Below are 16 crystals that contain silver. For each one, the table gives elastic constant C33, elastic constant C13, elastic constant C44 and elastic constant C11. The values come from MACE-MPA-0 calculations in MACE 0.3.16.

| crystal | C33 (GPa) | C13 (GPa) | C44 (GPa) | C11 (GPa) |
|---|---|---|---|---|
| In3NiAg2Au9 (P3m1) | 106 | 66.41 | 9 | 95.2 |
| Co3Ag5PdSn3 (P3m1) | 113 | 66.22 | 12 | 145.1 |
| Co2CuAg (P4mm) | 131 | 110.96 | 70 | 205.4 |
| SrAg4P2 (R-3m) | 91 | 37.46 | 22 | 112.6 |
| LiAgSb2O6 (R32) | 225 | 97.66 | 21 | 251.5 |
| AlGa3Ag4O8 (P-3m1) | 425 | 67.61 | 28 | 229.7 |
| NiCu3Ag2Sn2 (R3m) | 117 | 75.06 | 5 | 132.6 |
| CuAgPtIr (P3m1) | 242 | 105.59 | 41 | 300.2 |
| AgMo (WC type) | 261 | 86.28 | 37 | 198.4 |
| YAg3Si2 (P6/mmm) | 138 | 62.65 | 33 | 135.8 |
| CuAgBi2O4 (P-6m2) | 165 | 68.26 | 9 | 105.1 |
| MgAg2SiSe4 (I-4) | 55 | 39.83 | 15 | 62.7 |
| Co4AgPd3 (R-3m) | 297 | 90.20 | 65 | 280.7 |
| TlAgSe2 (P3m1) | 65 | 28.39 | 6 | 47.7 |
| Sr2GaAgO4 (P4/mmm) | 157 | 51.21 | 15 | 161.9 |
| Li4AlCu2Ag (R-3m) | 91 | 17.46 | 12 | 85.9 |

The elastic constant C33 ranges from 55 GPa for MgAg2SiSe4 to 425 GPa for AlGa3Ag4O8. There is a tendency here. A higher elastic constant C11 mostly means a higher elastic constant C33. Co3Ag5PdSn3 and CuAgBi2O4 are one exception. The elastic constant C11 of Co3Ag5PdSn3 is higher (145.1 GPa against 105.1 GPa). But its elastic constant C33 is lower (113 GPa against 165 GPa).